Here 7 single layers are set side by side by their net spin moment per atom and density of states near the Fermi level. Every value was computed with LDA using FLEUR MaX-R8.1. All values refer to crystal structures that were relaxed beforehand with PBE+D3(BJ).

| crystal | net moment per atom (μB) | DOS within 0.2 eV of the Fermi level (states/eV per atom) |
|---|---|---|
| VTeSe | 0.25 | 0.720 |
| VSe2 | 0.00 | 0.863 |
| CoO2 | 0.29 | 0.841 |
| LaCeTeI2 | 0.23 | 1.969 |
| VInSe4 | 0.00 | 0.653 |
| TiCl3 | 0.25 | 0.691 |
| VTe2 | 0.09 | 0.864 |

VInSe4 has the lowest density of states near the Fermi level in the table (0.653 states/eV per atom), and LaCeTeI2 the highest (1.969 states/eV per atom). In this set of crystals, the density of states near the Fermi level does not appear to depend in any clear way on the net spin moment per atom. Averaged over the 3 crystals that contain tellurium, the density of states near the Fermi level comes to 1.184 states/eV per atom. The remaining crystals average 0.762 states/eV per atom.